### Crystals of space group P2_1 that contain germanium: formation energy and density

We calculated the formation energy and density for 11 crystals of space group P2_1 that contain germanium, using PBE in VASP 6.6.1, and collected the results in the table that follows.

```
crystal    formation energy (eV/atom)  density (g/cm³)
Ni2SiGe                       -0.2664            7.275
NiPdSiGe                      -0.4066            7.619
CoIrSiGe                      -0.3595           11.180
Pt2SiGe                       -0.4154           12.078
Pd2SiGe                       -0.3662            8.274
CrCoGe2                       -0.0632            8.131
GePb3C2                        1.1434            8.534
FeCoSiGe                      -0.3307            7.580
ZrTiSiGe                      -0.7564            5.863
FeMoGe2                       -0.0553            8.479
Si3Ge3Sn2                      0.0893            4.446
```

Of all the crystals here, the density is highest for Pt2SiGe (12.078 g/cm³) and lowest for Si3Ge3Sn2 (4.446 g/cm³). Knowing the formation energy of a crystal here doesn't tell you much about its density, since the two aren't related in any obvious way. The series Ni2SiGe 7.275 g/cm³, Pd2SiGe 8.274 g/cm³, Pt2SiGe 12.078 g/cm³ swaps a single element for the next one down its group, and the density goes up each time.

With PBE, volumes usually come out slightly larger than measured, which makes the densities slightly too low.